Here are 10 crystals that contain vanadium with their formation energy and volume per atom. The values were calculated with PET-OMat-S, using UPET. I should add that the mean atomic mass was not calculated in the runs. You get it from the formula alone.

| crystal | structure | mean atomic mass (u) | formation energy (eV/atom) | volume per atom (Å³) |
|---|---|---|---|---|
| V2Se5 | I4/mmm | 70.96 | -0.1906 | 35.4 |
| VMo2 | I4/mmm | 80.95 | -0.1181 | 14.9 |
| TaVMo8Si3Ge3 | C2 | 81.35 | -0.2898 | 14.8 |
| ZrTaV2Si8 | C222 | 49.89 | -0.4340 | 14.3 |
| VReSi4 | C2/m | 58.25 | -0.4439 | 12.9 |
| TiVCo2Si2 | Pmc2_1 | 45.47 | -0.7063 | 12.5 |
| V4Mn4N | Imm2 | 48.61 | -0.2864 | 11.3 |
| V2N | I4_1/amd | 38.63 | -0.8909 | 10.9 |
| TaVC2 | Imm2 | 63.98 | -0.2120 | 10.5 |
| VMoN2 | P4/mmm | 43.73 | -0.5760 | 9.5 |

As a rough guide, the crystals whose mean atomic mass is higher are mostly also the ones whose volume per atom is larger. Compare TaVC2 with TiVCo2Si2: the mean atomic mass is 63.98 u for TaVC2 and 45.47 u for TiVCo2Si2, so TaVC2 has the higher mean atomic mass. Even so, its volume per atom of 10.5 Å³ is smaller than the 12.5 Å³ of TiVCo2Si2. Another pair that does not fit is TaVMo8Si3Ge3 and V2Se5. Although TaVMo8Si3Ge3 has the higher mean atomic mass, at 81.35 u versus 70.96 u, its volume per atom is smaller: 14.8 Å³ against 35.4 Å³ for V2Se5. The volume per atom ranges from 9.5 Å³ for VMoN2 up to 35.4 Å³ for V2Se5.